## Table: net spin moment per atom and band gap on the k-point mesh of crystals that contain vanadium

Using VASP at the r2SCAN level, we calculated the net spin moment per atom and band gap on the k-point mesh of 15 crystals that contain vanadium. The values are listed below. Each crystal structure was first relaxed with PBE+U, and the calculations were then performed on the relaxed structures. A gap below 0.1 eV counts as zero. Note the mean atomic mass column: it comes straight from the formula rather than from the calculations.

\begin{tabular}{lrrrr}
\hline
crystal & structure & net moment per atom (μB) & gap on the k-point mesh (eV) & mean atomic mass (u) \\
\hline
V4In2O9 & C2/m & 0.27 & 0.00 & 38.5 \\
K3V2F9 & P-62c & 0.29 & 0.00 & 27.9 \\
VZn4GaO7 & C2/c & 0.15 & 0.00 & 38.0 \\
CaLaV2O6 & P2\_1 & 0.03 & 0.00 & 37.7 \\
VMn6SbO12 & C2/m & 1.30 & 0.00 & 34.7 \\
LuV4Cr3O12 & C2/m & 0.15 & 0.00 & 36.3 \\
Ca4V2O7 & Cmce & 0.00 & 0.17 & 28.8 \\
Li2V3HgO8 & P-1 & 0.21 & 0.31 & 35.4 \\
La4TiV2O12 & P1 & 0.00 & 0.66 & 47.2 \\
Li2VCoF7 & Imma & 0.09 & 0.84 & 23.3 \\
LaVSO6 & C2/c & 0.22 & 0.88 & 35.3 \\
V2S3O9 & P1 & 0.00 & 0.95 & 24.4 \\
KVF4 & Pmmn & 0.00 & 0.97 & 27.7 \\
Li5VO4 & Pmn2\_1 & 0.00 & 1.34 & 15.0 \\
Cs2VO3F & Pnma & 0.00 & 3.89 & 54.8 \\
\hline
\end{tabular}

If the crystals are compared in pairs, the one with the larger band gap on the k-point mesh usually has the smaller net spin moment per atom. LaVSO6 and CaLaV2O6 go against this tendency. The band gap on the k-point mesh is larger for LaVSO6 (0.88 eV) than for CaLaV2O6 (0.00 eV), whereas the net spin moment per atom of LaVSO6, 0.22 μB, is larger than that of CaLaV2O6, 0.03 μB. The same is true of Li2VCoF7 and Ca4V2O7. With a band gap on the k-point mesh of 0.84 eV, Li2VCoF7 sits above Ca4V2O7 at 0.17 eV, yet the net spin moment per atom of Li2VCoF7 (0.09 μB) is larger than that of Ca4V2O7 (0.00 μB).